The maximum zone-centre phonon frequency without LO shift, bulk modulus, Young's modulus and minimum optical phonon frequency of 9 crystals that contain titanium were obtained from PET-OMat-S calculations run in UPET 0.3.1, and the results are tabulated here.

```
crystal             max. phonon at Γ, no LO shift (cm⁻¹)  bulk modulus (GPa)  Young's modulus (GPa)  min. optical phonon at Γ (cm⁻¹)
ScTiN2 (P4/mmm)                                      581              226.29                    390                            271.1
TiV2WN4 (Pmm2)                                       700              330.96                    569                            217.9
TiAl2Ag (P4/mmm)                                     315              105.24                    143                            139.1
TiTaAl3Co3 (P-4m2)                                   390              148.41                    155                            103.6
HfTiAg (I4mm)                                        235              105.19                    116                            102.8
TiPtRuSi2 (I-4m2)                                    566              181.80                    171                             68.5
MgTiSe3 (R-3)                                        283               55.91                     63                             67.2
TiCdCu2S4 (I-42m)                                    398               72.26                     53                             61.4
TiTaNbMo3 (Cmm2)                                     222              197.52                    133                             50.9
```

No crystal in the table had a minimum optical phonon frequency above that of ScTiN2, which was 271.1 cm⁻¹, or below that of TiTaNbMo3, which was 50.9 cm⁻¹. Crystals with a higher minimum optical phonon frequency mostly had a higher Young's modulus as well. One counterexample was TiAl2Ag, whose minimum optical phonon frequency of 139.1 cm⁻¹ was higher than that of TiPtRuSi2, at 68.5 cm⁻¹. Its Young's modulus, 143 GPa, was nevertheless lower than the 171 GPa found for TiPtRuSi2.